### Crystals of three elements: densities of states near the Fermi level

Table contents: densities of states near the Fermi level of 8 crystals of three elements, from PBE calculations performed with GPAW. Geometries were taken from a preceding rev-vdW-DF2 relaxation. The mean atomic mass is not a calculated quantity. It follows directly from the chemical formula.

```
crystal    structure  mean atomic mass (u)  DOS within 0.2 eV of the Fermi level (states/eV per atom)
ReTeSe         P-6m2                130.93                                                      0.966
WAsI           P-6m2                128.55                                                      0.857
W4PBr           P4mm                141.04                                                      0.664
ZrMoTe4        P-6m2                116.26                                                      0.327
HfPdSe4         P2/m                100.13                                                      0.277
InCuAg          I4mm                 95.41                                                      0.262
Sn3Te2Se4      P-3m1                103.02                                                      0.257
GaAuH4          Cmmm                 45.12                                                      0.009
```

In most cases the density of states near the Fermi level is higher where the mean atomic mass is higher. For W4PBr and ReTeSe the trend does not hold: W4PBr has the higher mean atomic mass (141.04 u, 130.93 u for ReTeSe), and its density of states near the Fermi level of 0.664 states/eV per atom is lower than the 0.966 states/eV per atom of ReTeSe.